Here are 9 films with (10-10) faces with their ionisation energy, electron affinity and minimum direct gap. The values were calculated with HSE06, using VASP. The structures were not relaxed with the same method. That step had been done with PBEsol beforehand.

| crystal | crystal structure | film | ionisation energy (eV) | electron affinity (eV) | minimum direct gap (eV) |
|---|---|---|---|---|---|
| SiC(10-10) | P6_3mc | 8.0 Å, H-capped | 5.67 | 1.9 | 3.77 |
| Zn3Te2Se(10-10) | – | 11 Å, Se at the surface | 5.93 | 3.4 | 2.52 |
| SnPb2Te2Se(10-10) | P-3m1 | 15.4 Å | 4.58 | 3.8 | 0.76 |
| LiBr(10-10) | wurtzite | 14.3 Å | 7.95 | 1.8 | 6.12 |
| AlN(10-10) | wurtzite | 8.1 Å | 6.48 | 2.7 | 3.83 |
| ZnTe(10-10) | – | 7 Å, Te at the surface | 5.69 | 3.0 | 2.67 |
| SnC(10-10) | wurtzite | 6.1 Å, H-capped | 5.15 | 1.8 | 3.33 |
| Al5GaN6(10-10) | – | 9 Å, Al at the surface | 6.68 | 2.6 | 4.09 |
| GaInO3(10-10) | P6_3/mmc | 11.5 Å | 7.00 | 4.5 | 2.64 |

Of the crystals in the table, LiBr(10-10) has the largest minimum direct gap (6.12 eV) and SnPb2Te2Se(10-10) the smallest minimum direct gap (0.76 eV). There is a tendency for a larger electron affinity to go with a smaller minimum direct gap. It is a tendency, not a strict rule. An example that does not fit is Al5GaN6(10-10), whose electron affinity of 2.6 eV is larger than the 1.8 eV of SnC(10-10), while its minimum direct gap, at 4.09 eV, is larger than the 3.33 eV of SnC(10-10).